Using rev-vdW-DF2 in VASP 6.6.1, we calculated the defect formation energy, maximum shift of a host atom and outward shift of the neighbours of 17 germanium vacancies, which the table below summarizes.

| crystal | crystal structure | defect | defect formation energy (eV) | max. shift of a host atom (Å) | mean outward shift of neighbours (Å) |
|---|---|---|---|---|---|
| Ge3I4Br2 | P-3m1 | Ge vacancy (next to 6 Br), cell of 35 atoms | 2.290 | 0.2 | 0.1 |
| GeSb2Te2Se2 | R3m | Ge vacancy, cell of 27 atoms | 1.385 | 0.2 | −0.1 |
| GeSb2Te3S | R3m | Ge vacancy, cell of 27 atoms | 1.261 | 0.2 | −0.1 |
| GeSb2Te2S2 | R3m | Ge vacancy, cell of 27 atoms | 1.515 | 0.2 | −0.1 |
| GeSb2Te4 | R3m | Ge vacancy, cell of 27 atoms | 1.036 | 0.2 | 0.0 |
| GeSb2Te3Se | R3m | Ge vacancy, cell of 27 atoms | 1.159 | 0.2 | 0.0 |
| GeSnO2 | P4/nmm | Ge vacancy, cell of 31 atoms | 1.335 | 0.2 | 0.2 |
| Ge3SnSe4 | Pm | Ge vacancy (site 1 of 3), cell of 31 atoms | 1.493 | 0.3 | 0.0 |
| GeSe | Pnma | Ge vacancy, cell of 31 atoms | 0.990 | 0.3 | −0.1 |
| Ge2Sb2Te5 | P-3m1 | Ge vacancy, cell of 35 atoms | 0.455 | 0.3 | 0.0 |
| ScGe2SbTe5 | P3m1 | Ge vacancy (site 1 of 2), cell of 35 atoms | 0.496 | 0.3 | 0.0 |
| GaGe2SbTe5 | P3m1 | Ge vacancy (site 2 of 2), cell of 35 atoms | 0.443 | 0.4 | −0.1 |
| PtGeSb2Te5 | P3m1 | Ge vacancy, cell of 35 atoms | −0.424 | 0.4 | 0.0 |
| Ge2SbAsTe5 | P3m1 | Ge vacancy (site 2 of 2), cell of 35 atoms | 0.415 | 0.4 | 0.0 |
| Zn3GeO4 | R3m | Ge vacancy, cell of 31 atoms | 0.205 | 0.5 | 0.2 |
| GeBiSbS4 | R3m | Ge vacancy, cell of 27 atoms | 1.059 | 0.9 | −0.1 |
| GeSb2S4 | – | Ge vacancy, sheet, cell of 27 atoms | 0.962 | 1.0 | −0.1 |

The defect formation energy is highest for the Ge vacancy in Ge3I4Br2 (2.290 eV) and lowest for the Ge vacancy in PtGeSb2Te5 (−0.424 eV). A higher defect formation energy is, in most cases, accompanied by a smaller maximum shift of a host atom. The trend does not hold for the Ge vacancy in Ge3SnSe4 and the Ge vacancy in GeSb2Te4. Although the defect formation energy of the Ge vacancy in Ge3SnSe4 is higher (1.493 eV compared with 1.036 eV), its maximum shift of a host atom is larger, at 0.3 Å against 0.2 Å. Defect energies are for neutral defects, with atoms exchanged with the pure elements.